# Results for bromine-doped crystals that contain sulfur: change in volume per atom and distance to the site's neighbours

For 16 bromine-doped crystals that contain sulfur, the table gives the change in volume per atom and distance to the site's neighbours as calculated with PBE+D3(BJ). The calculations were run in the unnamed code.

| crystal | crystal structure | defect | change in volume (%) | mean distance to neighbours (Å) |
|---|---|---|---|---|
| TaMoS4 | P-6m2 | Br-doped, cell of 24 atoms | 1.5 | 2.656 |
| NbSbS4 | P-6m2 | Br-doped, cell of 24 atoms | 3.7 | 2.946 |
| Mo3TeSeS4 | Cm | Br-doped, cell of 45 atoms | 0.8 | 2.570 |
| Zr3Se4S2 | R3 | Br-doped, cell of 36 atoms | 0.5 | 2.819 |
| ZrHfSe2S2 | P3m1 | Br-doped, +2.4% biaxial strain in the (0001) plane, cell of 24 atoms | 1.1 | 2.813 |
| ScVSe2S2 | P3m1 | Br-doped, cell of 24 atoms | 1.7 | 2.579 |
| Sn2TeSeS2 | P3m1 | Br-doped, cell of 36 atoms | 2.1 | 2.918 |
| W3MoTe4S4 | Pm | Br-doped, cell of 24 atoms | 2.5 | 2.591 |
| Hf3Se5S | P3m1 | Br-doped, cell of 36 atoms | -0.2 | 2.780 |
| Ti3SeS5 | P3m1 | Br-doped, cell of 36 atoms | 1.9 | 2.626 |
| WMoSe2S2 | P3m1 | Br-doped, cell of 36 atoms | 0.6 | 2.625 |
| WS2 | P6_3/mmc | Br-doped, +2.4% biaxial strain in the (0001) plane, cell of 24 atoms | 0.7 | 2.653 |
| ZrSeS | C2/m | Br-doped, cell of 36 atoms | 0.7 | 2.815 |
| SnSeS | P3m1 | Br-doped, cell of 27 atoms | 2.2 | 2.897 |
| SiSnS4 | P-4m2 | Br-doped, cell of 24 atoms | 2.6 | 2.430 |
| GaIn3Se2S2 | P3m1 | Br-doped, cell of 32 atoms | 1.5 | 2.857 |

Looking at the distance to the site's neighbours column, Br-doped NbSbS4 comes out on top with 2.946 Å and Br-doped SiSnS4 at the bottom with 2.430 Å. For these crystals, the distance to the site's neighbours does not follow the change in volume per atom in any clear way. If only the 4 crystals that contain molybdenum are considered, the mean distance to the site's neighbours is 2.611 Å. The remaining crystals give a mean of 2.761 Å.